# Band gaps across a set of crystals that contain oxygen

For 8 crystals that contain oxygen, we collect here the band gaps as calculated with LDA using VASP 6.6.1. All calculations start from structures that had already been relaxed with PBEsol. The mean atomic mass is included for reference. It follows from the formula and is not an outcome of the calculations.

```json
[
  {"crystal": "MgZnO2 (R-3m)", "band gap (eV)": 2.62, "mean atomic mass (u)": 30},
  {"crystal": "ZrNbPb2O6 (P4/mmm)", "band gap (eV)": 0.00, "mean atomic mass (u)": 69},
  {"crystal": "GaInO3 (C2/m)", "band gap (eV)": 1.61, "mean atomic mass (u)": 47},
  {"crystal": "ZrO2 (Pca2_1)", "band gap (eV)": 3.81, "mean atomic mass (u)": 41},
  {"crystal": "BaBiO3 (cubic perovskite)", "band gap (eV)": 0.00, "mean atomic mass (u)": 79},
  {"crystal": "Sr4TiSnO8 (C2/m)", "band gap (eV)": 3.23, "mean atomic mass (u)": 46},
  {"crystal": "In2CuO4 (spinel)", "band gap (eV)": 0.00, "mean atomic mass (u)": 51},
  {"crystal": "Ba2TiRuO6 (P4/mmm)", "band gap (eV)": 0.00, "mean atomic mass (u)": 52}
]
```

The band gap and the mean atomic mass tend to run counter to each other, with a larger band gap generally accompanied by a lower mean atomic mass. ZrO2 does not fit this tendency: its band gap is larger than that of MgZnO2 (3.81 eV against 2.62 eV), yet its mean atomic mass is higher (41 u against 30 u).

It is worth keeping in mind that such calculations say nothing about whether every one of these crystals can be made. Some are known only on paper.